# Computed lattice parameter a and density for crystals of space group P-43m that contain tungsten

We consider 6 crystals of space group P-43m that contain tungsten. Their lattice parameter a and density were calculated at the PBE level with VASP 6.6.1 and are listed in the table. The volumes calculated with PBE usually exceed the measured ones slightly. The densities are correspondingly slightly too low.

| crystal | a (Å) | density (g/cm³) |
|---|---|---|
| WC4 | 3.55 | 8.6 |
| Cu4W | 4.40 | 8.5 |
| WSe4 | 5.45 | 5.1 |
| HfWS4 | 5.34 | 5.4 |
| NbWS4 | 5.23 | 4.7 |
| W3N4 | 4.55 | 10.7 |

Crystals with a higher density tend to have a smaller lattice parameter a, although the trend is not strict. WSe4 runs against this trend. Its density is higher than that of NbWS4 (5.1 g/cm³ against 4.7 g/cm³), yet its lattice parameter a is larger (5.45 Å against 5.23 Å). The largest lattice parameter a in the table belongs to WSe4 (5.45 Å), and the smallest to WC4 (3.55 Å). For WC4 and Cu4W, the density is nearly the same, 8.6 g/cm³ and 8.5 g/cm³, whereas the lattice parameter a differs clearly, 3.55 Å compared with 4.40 Å.